For 12 crystals that contain tellurium, we calculated volume per atom and elastic constant C44 with LDA as implemented in CP2K, and the results are collected below. Unlike the other columns, the mean atomic mass needs no calculation, since the formula fixes it. With LDA, volumes usually come out a little too small, so densities come out a little too high.

```
crystal     structure  volume per atom (Å³)  C44 (GPa)  mean atomic mass (u)
Y2Ge2Te5        P-3m1                 29.30      17.48                   107
Zn2TeSe           R3m                 24.56      24.54                    84
HgZnTe2           R3m                 30.53      17.13                   130
HgGeTeSe       P4/mmm                 24.13      16.82                   120
Sc2TeSe2          R3m                 24.07      14.21                    75
Zn4Te3Se        P-43m                 25.91      36.39                    90
NaAlTe2        I4/mcm                 27.49      13.34                    76
Zn5Te2S3          R3m                 22.00      26.15                    68
CdPbTeSe          R3m                 26.76      30.41                   132
SnPb3Te3Se     P4/mmm                 30.42      17.37                   150
Ge4TeSe3          R3m                 22.74      41.67                    82
Sb2Te2S           R3m                 28.05      43.13                   106
```

For these crystals, the volume per atom does not follow the elastic constant C44 in any consistent way. HgZnTe2 and HgGeTeSe have nearly the same elastic constant C44 (17.13 GPa and 16.82 GPa), but clearly different volumes per atom: 30.53 Å³ against 24.13 Å³.